**Table of band gap, electron affinity, ionisation energy and mean nearest-neighbour distance for films with (010) faces**

For this report I calculated the band gap, electron affinity, ionisation energy and mean nearest-neighbour distance of 8 films with (010) faces with r2SCAN, using the unnamed plane-wave code, and the results are collected in the table.

| crystal | crystal structure | film | band gap (eV) | electron affinity (eV) | ionisation energy (eV) | mean nearest-neighbour distance (Å) |
|---|---|---|---|---|---|---|
| SiGeO4(010) | Cmmm | 15.3 Å | 3.09 | 4.9 | 8.02 | 1.79 |
| SnSiO4(010) | Cmmm | 9.8 Å | 2.03 | 5.2 | 7.26 | 1.84 |
| CdSiN2(010) | Pna2_1 | 16.7 Å | 1.85 | 3.9 | 5.74 | 1.85 |
| Nb2O5(010) | Pmmn | 12.9 Å | 1.78 | 4.3 | 6.09 | 1.86 |
| NiWO4(010) | P2/c | 11.2 Å | 1.71 | 6.1 | 7.83 | 1.84 |
| Sn2Te5(010) | C2/m | 4.3 Å | 1.20 | 3.9 | 5.10 | 2.78 |
| Mg2ZnHgO4(010) | Amm2 | 12.0 Å | 0.84 | 4.8 | 5.67 | 1.97 |
| OsP2(010) | Pnnm | 11.8 Å | 0.72 | 4.8 | 5.55 | 2.25 |

There is a rough trend in the table. The crystals with a larger band gap usually have a smaller mean nearest-neighbour distance. I noticed at least one case that does not fit. With 1.85 eV, the band gap of CdSiN2(010) is larger than the 1.71 eV of NiWO4(010), but the mean nearest-neighbour distance of CdSiN2(010) is larger, at 1.85 Å against 1.84 Å. I found the largest band gap for SiGeO4(010), at 3.09 eV, while the smallest belongs to OsP2(010), at 0.72 eV. For the 3 crystals that contain silicon, I got a mean band gap of 2.32 eV, compared with 1.25 eV for all other crystals in the table.